# Calculated density and volume per atom of crystals of three elements

The table below lists the density and volume per atom of 17 crystals of three elements. All values were calculated with SevenNet-l3i5 in SevenNet.

```
crystal             density (g/cm³)  volume per atom (Å³)
WMoN (Imma)                  13.298                12.229
NaLiS2 (P3m1)                 1.984                19.683
NiPt3Si4 (Pmc2_1)            10.758                14.592
Ti2In3Au3 (Amm2)             11.110                19.265
Sr4As2O (I4/mmm)              4.352                28.143
Cd4CBr4 (I4/mmm)              6.326                22.788
LiAu7O4 (C2/m)               12.003                16.713
AlBiO3 (I4/mcm)               8.604                10.960
LaAlO3 (P3m1)                 5.154                13.781
KCoF3 (P4/mmm)                3.752                13.722
WSiGe (P3_212)               10.928                14.413
Zn3In2O6 (R3m)                5.921                13.303
LaPd2Si2 (I4/mmm)             7.313                18.525
MgCoO2 (Cm)                   3.913                12.225
LiTlCo2 (P6_3/mmc)            9.226                14.812
Ge6SnC (Cm)                   5.415                21.715
ZrVB2 (P4/mmm)                5.372                12.657
```

Knowing the volume per atom of a crystal in this table says little about its density. Density equals mean atomic mass over volume per atom. The mass is taken in u and the volume in Å³. The factor 1.6605 then converts the quotient to g/cm³. The density ranges from 1.984 g/cm³ for NaLiS2 to 13.298 g/cm³ for WMoN.